# Formation energy, volume per atom and density of states near the Fermi level of crystals that contain lanthanum from calculation

We calculate the formation energy, volume per atom and density of states near the Fermi level of 17 crystals that contain lanthanum with PBEsol, using VASP 6.6.1, and collect the results in the table below. Unlike the other columns, the mean atomic mass comes from the chemical formula, not from a calculation.

| crystal | formation energy (eV/atom) | volume per atom (Å³) | DOS within 0.2 eV of the Fermi level (states/eV per atom) | mean atomic mass (u) |
|---|---|---|---|---|
| LaTiO3 (R-3c) | -3.355 | 11.990 | 0.449 | 46.95 |
| La2NbZnO6 (P4/mmm) | -2.771 | 12.679 | 0.378 | 53.21 |
| LaS2 (P4/nmm) | -1.863 | 21.707 | 0.168 | 67.68 |
| LaRu2BiO6 (R32) | -1.625 | 12.005 | 0.553 | 64.60 |
| NaLaTi2S6 (P4/mmm) | -1.415 | 20.645 | 0.209 | 45.00 |
| CsLaTi2Se6 (P-6m2) | -1.263 | 23.958 | 0.366 | 84.14 |
| La2TiMoN4 (P-6m2) | -1.184 | 12.555 | 0.263 | 59.71 |
| La2VMoN4 (P-6m2) | -1.011 | 12.082 | 0.365 | 60.09 |
| LaPdSb2 (P4/nmm) | -0.914 | 24.835 | 0.667 | 122.21 |
| LaAu2 (P6/mmm) | -0.784 | 23.288 | 0.795 | 177.62 |
| LaPt5 (P6/mmm) | -0.736 | 18.255 | 0.716 | 185.72 |
| LaCu2Si2 (I4/mmm) | -0.637 | 16.599 | 0.279 | 64.43 |
| La6AlPb (P4/mmm) | -0.307 | 30.125 | 1.378 | 133.46 |
| LaTiPb (P6_3/mmc) | -0.202 | 24.397 | 1.128 | 131.33 |
| BaLaMg4 (F-43m) | -0.065 | 29.737 | 0.916 | 62.24 |
| La3Ag (P6_3/mmc) | -0.020 | 28.828 | 1.288 | 131.15 |
| Li3La2Ag (R-3m) | 0.004 | 22.959 | 1.146 | 67.75 |

In general, a larger volume per atom goes with a higher formation energy in this table. CsLaTi2Se6 and LaCu2Si2 go against the tendency. The volume per atom of CsLaTi2Se6 is larger (23.958 Å³, compared with 16.599 Å³), and still its formation energy is lower: -1.263 eV/atom compared with -0.637 eV/atom. LaS2 likewise departs from the pattern when you set it beside La2VMoN4. Its volume per atom is larger (21.707 Å³ versus 12.082 Å³), but its formation energy is lower, with -1.863 eV/atom against -1.011 eV/atom. A similar volume per atom does not guarantee a similar formation energy: LaTiO3 and LaRu2BiO6 have 11.990 Å³ and 12.005 Å³, but -3.355 eV/atom and -1.625 eV/atom.